### Calculated formation energy, volume per atom and density of states near the Fermi level of crystals of two elements

This entry collects formation energy, volume per atom and density of states near the Fermi level for 15 crystals of two elements. The values come from MS2 calculations carried out in GPAW. No calculation is needed for the mean atomic mass, which is determined by the formula.

| crystal | formation energy (eV/atom) | mean atomic mass (u) | volume per atom (Å³) | DOS within 0.2 eV of the Fermi level (states/eV per atom) |
|---|---|---|---|---|
| CuPt (R-3m) | −0.15 | 129.31 | 13.3 | 0.429 |
| GaP (WC type) | 0.15 | 50.35 | 17.4 | 0.344 |
| TiN (rock salt) | −1.82 | 30.94 | 9.5 | 0.401 |
| AlPd (CsCl type) | −0.89 | 66.70 | 14.2 | 0.315 |
| CuPt (P3m1) | −0.10 | 129.31 | 13.4 | 0.551 |
| AgPd (WC type) | −0.04 | 107.15 | 15.6 | 0.471 |
| Sn2C (antifluorite) | 1.37 | 83.14 | 20.4 | 0.284 |
| LiO (zinc blende) | −0.60 | 11.47 | 10.8 | 1.921 |
| NbS (WC type) | −0.99 | 62.48 | 15.5 | 0.626 |
| MoP (NiAs type) | −0.54 | 63.46 | 14.4 | 0.429 |
| CuAg (WC type) | 0.14 | 85.71 | 14.3 | 0.307 |
| LaAg (CsCl type) | −0.22 | 123.39 | 27.1 | 1.011 |
| TaC (rock salt) | −0.59 | 96.48 | 11.0 | 0.308 |
| NbGe2 (I4/mmm) | −0.41 | 79.39 | 15.9 | 0.299 |
| TaW (Cmmm) | −0.06 | 182.39 | 16.4 | 0.714 |

No clear trend links the density of states near the Fermi level to the formation energy among these crystals.